I calculated the density and mean nearest-neighbour distance of 7 crystals that contain molybdenum with PBE+SOC in VASP 6.6.1 and list the results in the table below. Unlike the other columns, the mean atomic mass requires no calculation and is derived from the formula alone.

| crystal | structure | density (g/cm³) | mean atomic mass (u) | mean nearest-neighbour distance (Å) |
|---|---|---|---|---|
| MoC | WC type | 8.60 | 54.0 | 2.199 |
| WMoSiC | P3m1 | 10.52 | 80.0 | 2.294 |
| WMoSiGe | P3m1 | 10.19 | 95.1 | 2.528 |
| AgMo3 | Cu3Au type | 10.33 | 98.9 | 2.823 |
| W2Mo | I4/mmm | 16.13 | 154.5 | 2.744 |
| TaW2Mo | F-43m | 16.34 | 161.1 | 2.771 |
| W3Mo | Ama2 | 16.62 | 161.9 | 2.601 |

Crystals with a higher mean atomic mass tend to have a higher density as well. An exception: WMoSiGe has a higher mean atomic mass than WMoSiC (95.1 u against 80.0 u), yet its density of 10.19 g/cm³ is lower than the 10.52 g/cm³ of WMoSiC. The atoms of WMoSiGe occupy more room than those of WMoSiC (15.50 Å³ against 12.63 Å³ per atom). Because density is the mean atomic mass divided by the volume per atom, this is why WMoSiGe is less dense, in spite of its heavier atoms. I find the highest density for W3Mo and the lowest for MoC, at 16.62 g/cm³ and 8.60 g/cm³ respectively.